Crystals of space group P4/mmm that contain nitrogen compared by band gaps

We ran HSE06 calculations in VASP for 10 crystals of space group P4/mmm that contain nitrogen, and the table gives their band gaps. The crystal structures had been relaxed with PBEsol before these calculations. The mean atomic mass needs no calculation, since the formula already fixes it.

| crystal | mean atomic mass (u) | band gap (eV) |
|---|---|---|
| Sc3GaN4 | 32.6 | 1.2 |
| Hf5WN6 | 96.7 | 0.0 |
| ScAlN2 | 25.0 | 1.8 |
| Mg3BN3 | 18.0 | 1.2 |
| YSc2AlN4 | 32.7 | 1.2 |
| YSc2N3 | 36.8 | 0.9 |
| Sc3AlN4 | 27.2 | 1.1 |
| Cd3BN3 | 55.7 | 0.0 |
| ZrHfN2 | 74.4 | 0.0 |
| NaAu2N | 107.7 | 0.2 |

The band gap and the mean atomic mass tend to move in opposite directions: a larger band gap usually comes with a lower mean atomic mass. An exception appears with YSc2AlN4 (band gap 1.2 eV, mean atomic mass 32.7 u) and Sc3AlN4 (band gap 1.1 eV, mean atomic mass 27.2 u): the crystal with the larger band gap, YSc2AlN4, has the higher mean atomic mass. We find a further exception in NaAu2N and Cd3BN3. Here NaAu2N has the larger band gap, 0.2 eV versus 0.0 eV, while its mean atomic mass of 107.7 u is higher than the value of 55.7 u for Cd3BN3. For the 5 crystals that contain scandium, the mean band gap is 1.2 eV. For all other crystals it is 0.3 eV.